### A survey of density of states near the Fermi level, substitution energy and change in volume per atom in point defects in crystals that contain tantalum

The table below lists the density of states near the Fermi level, substitution energy and change in volume per atom of 15 point defects in crystals that contain tantalum, all calculated with LDA in the unnamed plane-wave code.

| crystal | crystal structure | defect | DOS within 0.4 eV of the Fermi level (states/eV per atom) | substitution energy (eV) | change in volume (%) |
|---|---|---|---|---|---|
| TaNb2C3 | Immm | Zr-doped, +2% biaxial strain in the (001) plane, cell of 30 atoms | 0.345 | -0.737 | 0.5 |
| Hf3TaNb2N6 | P3m1 | Ti-doped, cell of 48 atoms | 0.302 | -0.017 | -0.7 |
| YTaC2 | R-3m | Hf-doped, cell of 28 atoms | 0.202 | 0.024 | 1.0 |
| TaNbC2 | P-6m2 | Mo-doped, cell of 36 atoms | 0.700 | 0.040 | -0.6 |
| TaRe | Cmmm | Hf-doped, cell of 32 atoms | 0.525 | 0.041 | 0.4 |
| TiTa3C3 | R3m | Nb-doped, cell of 28 atoms | 0.426 | 0.078 | 0.1 |
| Ta2Nb4C3 | Cm | Zr-doped, cell of 27 atoms | 0.479 | 0.210 | 1.0 |
| TaC | WC type | Ti-doped, cell of 36 atoms | 0.723 | 0.210 | -0.3 |
| TiTaW2Mo4 | R-3m | Hf-doped, cell of 32 atoms | 0.585 | 0.351 | 0.8 |
| Mg2TaPt3 | P4/mmm | Zn-doped, cell of 24 atoms | 0.400 | 0.424 | -0.9 |
| TiTaNbC3 | P3m1 | V-doped, cell of 24 atoms | 0.349 | 0.659 | -1.6 |
| Ta2Si | Ibam | Ge-doped, −1% biaxial strain in the (100) plane, cell of 24 atoms | 0.586 | 0.798 | 0.3 |
| TiTaAl2 | C2/m | Pb-doped, cell of 36 atoms | 0.586 | 1.629 | 1.4 |
| TaCr3CN3 | P3m1 | Si-doped, cell of 32 atoms | 0.478 | 2.536 | 3.3 |
| HfTa2C3 | Immm | Si-doped, −1.5% biaxial strain in the (001) plane, cell of 30 atoms | 0.277 | 4.061 | 1.7 |

The density of states near the Fermi level spans a range from 0.202 states/eV per atom for Hf-doped YTaC2 to 0.723 states/eV per atom for Ti-doped TaC. The density of states near the Fermi level does not follow the substitution energy in any recognisable way across this set.

The defects are neutral, and their energies refer to atoms exchanged with the pure elements.